**Comparison of crystals that contain germanium by mean nearest-neighbour distance, minimum direct gap and formation energy**

For 8 crystals that contain germanium, the mean nearest-neighbour distance, minimum direct gap and formation energy given below were calculated with PBEsol in VASP. Unlike the other columns, the mean atomic mass comes from the formula, not from the calculations.

```
crystal      structure  mean nearest-neighbour distance (Å)  minimum direct gap (eV)  formation energy (eV/atom)  mean atomic mass (u)
Zr2SiGe3N8          Cm                                1.934                     1.09                     -0.6279                 38.61
Ca2SiGeN4          I-4                                1.936                     3.66                     -1.0875                 29.61
CsGeI2Br            Cm                                2.934                     0.66                     -1.0889                107.85
Cs4HfGeCl12       R-3m                                2.651                     2.58                     -1.7934                 67.12
SiGeSn2O6           R3                                1.874                     3.02                     -1.9446                 43.41
ZrGeO4            Pmmm                                1.970                     1.02                     -2.5196                 37.98
Si3GeO8           P321                                1.626                     4.76                     -2.5705                 23.74
ZrSiGeO6            P2                                1.698                     4.68                     -2.5832                 31.99
```

Ordered by minimum direct gap, the crystals fall roughly into the reverse order of mean nearest-neighbour distance. Compared with Zr2SiGe3N8, Ca2SiGeN4 has a larger minimum direct gap (3.66 eV against 1.09 eV) but a larger mean nearest-neighbour distance (1.936 Å against 1.934 Å), contrary to the trend. Of the crystals listed, 5 contain silicon. Their minimum direct gap averages 3.44 eV, that of the others 1.42 eV.